Crystals of three elements: Young's modulus and elastic constant C13

The data set contains 9 crystals of three elements. For each, the Young's modulus and elastic constant C13 were calculated with PET-OMat-S, using UPET.

| crystal | structure | Young's modulus (GPa) | C13 (GPa) |
|---|---|---|---|
| AlGaBi2 | R3m | 52.29 | 17.9 |
| Na5Cd2As3 | I4/mmm | 45.67 | 18.9 |
| AlIn4Sb5 | R3m | 46.90 | 23.7 |
| AlGa4P5 | R3m | 121.82 | 34.6 |
| Mg5SeS4 | R3m | 47.93 | 35.3 |
| MgPb2S3 | P-3m1 | 75.59 | 44.2 |
| ZrFe6Ge4 | R-3m | 157.35 | 66.5 |
| ZnAl3C3 | R3m | 187.68 | 76.3 |
| AlCoCu2 | P3m1 | 147.83 | 88.0 |

Of the crystals listed, AlCoCu2 has the highest elastic constant C13 (88.0 GPa) and AlGaBi2 the lowest (17.9 GPa). Crystals with a higher Young's modulus tend to have a higher elastic constant C13 as well, although the relation is not strict. The tendency does not hold for AlGaBi2 and AlIn4Sb5. Although the Young's modulus of AlGaBi2 is higher (52.29 GPa compared with 46.90 GPa), its elastic constant C13, 17.9 GPa, is lower than that of AlIn4Sb5, 23.7 GPa.